For 14 crystals that contain yttrium we calculated the Poisson's ratio and minimum optical phonon frequency with PET-MAD-S 1.6 in UPET, and the results are in the table below.

| crystal | Poisson's ratio | min. optical phonon at Γ (cm⁻¹) |
|---|---|---|
| YSc4N5 (I4/m) | 0.17 | 205.45 |
| Y3Sc4N7 (R-3m) | 0.18 | 81.58 |
| YSc4AlN6 (P2/m) | 0.20 | -51.36 |
| YHf2 (R-3m) | 0.21 | 72.65 |
| YSc2InN4 (P2/m) | 0.22 | 124.00 |
| Y2Al5N7 (R-3m) | 0.23 | 81.56 |
| Y3CdN (Pm-3m) | 0.23 | 111.38 |
| YZrHCl (R3m) | 0.26 | 86.48 |
| Li2YTe2F (Cmmm) | 0.26 | -110.07 |
| YPd2Si2 (I4/mmm) | 0.31 | 106.13 |
| YGa2InN4 (P2/m) | 0.31 | 92.54 |
| YSc2F9 (Cmmm) | 0.32 | -26.43 |
| Rb2YTe2F (Cmmm) | 0.33 | -180.62 |
| LuYAuOs (F-43m) | 0.35 | 88.36 |

In this table the minimum optical phonon frequency and the Poisson's ratio do not seem to be related in any clear way. Crystals that contain fluorine (3 of them) have a mean minimum optical phonon frequency of -105.71 cm⁻¹, compared with 90.80 cm⁻¹ for the others. The highest minimum optical phonon frequency in the table belongs to YSc4N5 (205.45 cm⁻¹), the lowest minimum optical phonon frequency to Rb2YTe2F (-180.62 cm⁻¹).

Where a phonon frequency in the table is negative, read it as imaginary. It tells us the structure isn't stable in this form.